We calculated the minimum direct gaps of 8 crystals of space group C2/m that contain oxygen with WC, using GPAW, and collected the results in the table. The structures used here come from an earlier relaxation with r2SCAN, a different method. You can get the mean atomic mass from the formula alone, without any calculation of the crystal.

| crystal | minimum direct gap (eV) | mean atomic mass (u) |
|---|---|---|
| ZrTiO4 | 2.8 | 33.85 |
| ZnGe2O3 | 2.1 | 43.11 |
| Ge3PbO8 | 0.4 | 46.09 |
| GaInO3 | 1.4 | 46.51 |
| In4SiO8 | 1.4 | 47.34 |
| TaGaO4 | 4.4 | 52.44 |
| ZnSn2O3 | 1.7 | 58.47 |
| ZnPb2O3 | 1.9 | 87.96 |

There is no clear tendency between minimum direct gap and mean atomic mass among these crystals.